**Calculated change in volume per atom and distance to the site's neighbours for point defects in crystals that contain arsenic**

The change in volume per atom and distance to the site's neighbours given below for 9 point defects in crystals that contain arsenic come from calculations with PET-MAD-S 1.6 in UPET 0.3.1.

| crystal | crystal structure | defect | change in volume (%) | mean distance to neighbours (Å) |
|---|---|---|---|---|
| Ga3In3As4P2 | C222 | C-doped, cell of 24 atoms | −3.9 | 2.141 |
| Ga5As4P | I-4 | Si-doped, cell of 30 atoms | −0.4 | 2.393 |
| AlGa2BAs4 | P3m1 | Ge-doped, cell of 72 atoms | 0.0 | 2.422 |
| Al2AsP | P3m1 | Se-doped, cell of 32 atoms | 0.8 | 2.542 |
| AlBAsN | Cm | 11.1% Sn, −1.5% biaxial strain in the (10-10) plane | 0.8 | 2.221 |
| In6SbAs5 | Pm | Se-doped, cell of 24 atoms | 1.0 | 2.775 |
| Al3Ga3As4P2 | Cm | 16.7% Hg | 1.6 | 2.576 |
| AlInAsP | Pmm2 | 25% Pb | 2.1 | 2.688 |
| Ag3AsS4 | P-43m | Bi-doped, cell of 32 atoms | 2.8 | 2.579 |

The distance to the site's neighbours is largest for Se-doped In6SbAs5 (2.775 Å) and smallest for C-doped Ga3In3As4P2 (2.141 Å). The distance to the site's neighbours and the change in volume per atom broadly rise together: a larger distance to the site's neighbours usually comes with a larger change in volume per atom.

Se-doped In6SbAs5 and Bi-doped Ag3AsS4 run against this tendency. Although the distance to the site's neighbours of Se-doped In6SbAs5 is larger, 2.775 Å as against 2.579 Å, its change in volume per atom (1.0 %) is smaller than that of Bi-doped Ag3AsS4 (2.8 %). For the 4 crystals that contain gallium, the mean distance to the site's neighbours comes to 2.383 Å, and for the rest it comes to 2.561 Å.